Nitrogen-doped crystals: change in volume per atom, distance to the site's neighbours, substitution energy and maximum gap near the Fermi level

The table below gives the change in volume per atom, distance to the site's neighbours, substitution energy and maximum gap near the Fermi level of 13 nitrogen-doped crystals. I calculated all values with r2SCAN in VASP.

\begin{tabular}{lrrrrrr}
\hline
crystal & crystal structure & defect & change in volume (\%) & mean distance to neighbours (Å) & substitution energy (eV) & max. gap near the Fermi level (eV) \\
\hline
Cs3TaO8 & I-42m & N-doped, cell of 24 atoms & 0.819 & 1.3802 & 2.595 & 2.226 \\
BaWO4 & I4\_1/a & N-doped, cell of 24 atoms & 0.717 & 1.8611 & 5.157 & 2.942 \\
Na2Zn2O3 & P4\_32\_12 & N-doped, cell of 28 atoms & 0.568 & 1.9130 & 4.527 & 1.195 \\
Zn3Al2S6 & R3 & N-doped, cell of 33 atoms & -1.746 & 1.9351 & 2.814 & 1.832 \\
Si5SnC6 & R3 & N-doped, cell of 48 atoms & -0.161 & 1.9553 & 0.894 & 2.776 \\
AlInCu2O4 & P2/m & N-doped, cell of 32 atoms & 0.401 & 1.9742 & 4.135 & 1.458 \\
Al2O3 & R-3 & N-doped, cell of 40 atoms & 0.676 & 1.9762 & 5.596 & 4.249 \\
ScAlCO & R-3m & N-doped, cell of 32 atoms & -0.768 & 1.9805 & -1.921 & 0.755 \\
Si4SnC5 & Cm & N-doped, cell of 30 atoms & -0.627 & 1.9907 & -0.113 & 1.179 \\
HfO2 & P4\_2/nmc & N-doped, cell of 24 atoms & 0.827 & 2.0762 & 5.696 & 3.113 \\
MnO & R-3m & N-doped, cell of 28 atoms & -1.215 & 2.1272 & 3.494 & 1.665 \\
SiSn5C6 & P31m & N-doped, cell of 36 atoms & 0.330 & 2.1709 & 0.027 & 1.351 \\
Zr3TiO8 & I-42m & N-doped, cell of 24 atoms & 1.443 & 2.1826 & 5.088 & 1.933 \\
\hline
\end{tabular}

The distance to the site's neighbours ranges from 1.3802 Å for N-doped Cs3TaO8 to 2.1826 Å for N-doped Zr3TiO8. No clear trend links the maximum gaps near the Fermi level in the table to the distances to the site's neighbours.